## Formation energy and maximum atomic spin moment for a set of crystals that contain cobalt

This entry covers 12 crystals that contain cobalt. Their formation energy and maximum atomic spin moment were calculated with PBEsol, using Quantum ESPRESSO 7.5.

```
crystal      structure  formation energy (eV/atom)  max. spin moment of an atom (μB)
Fe2Co           I4/mmm                       0.103                             2.076
ZnCoS2              Cm                      −0.459                             1.640
Fe2Co3Ni2Pt       Pmmm                      −0.080                             2.739
CoNi2Cu2Rh        P3m1                       0.086                             1.753
CoNi             Fd-3m                       0.007                             1.681
Co5NiCu2          P2/m                       0.074                             1.719
ZnAlFe2Co4      P4/mmm                      −0.145                             2.750
CoNi2            P-3m1                      −0.004                             1.761
Al2Co2Cu           R3m                       0.031                             1.771
CoIr2Ru3          C2/m                       0.060                             0.893
Co7W3Mo3           R3m                      −0.054                             1.101
CoNi9Pt2        P4/mmm                      −0.039                             1.870
```

The formation energy ranges from −0.459 eV/atom for ZnCoS2 to 0.103 eV/atom for Fe2Co. The maximum atomic spin moment and the formation energy show no clear relation in this table. Split the table into the 3 crystals that contain copper and the rest. The mean formation energy is 0.064 eV/atom for the first group and −0.068 eV/atom for the second.